The table lists the shear modulus and bulk modulus of 10 crystals of space group Pmn2_1, calculated with MACE-MPA-0 in MACE.

```
crystal     shear modulus (GPa)  bulk modulus (GPa)
Ca2SeSO6                   27.3               63.15
InPt2As                    33.1              133.37
TiTaCo2Si2                110.4              222.23
VMnP2                      85.8              107.28
NiPdGe                     25.8              119.38
Ti2SiGe                    77.0              146.34
HfIr2MoSi2                 92.5              239.71
TiZnCu2S4                  22.3               68.83
VWO5                       54.3              132.33
IrRuSi2                   121.2              228.91
```

Crystals with a higher bulk modulus mostly have a higher shear modulus as well. Compare InPt2As with VMnP2: the bulk modulus is 133.37 GPa and 107.28 GPa, so InPt2As has the higher bulk modulus. The shear modulus of InPt2As (33.1 GPa) is nevertheless lower than that of VMnP2 (85.8 GPa). Of the crystals in the table, 4 contain silicon. Their mean shear modulus is 100.3 GPa, against 41.4 GPa for the remaining ones.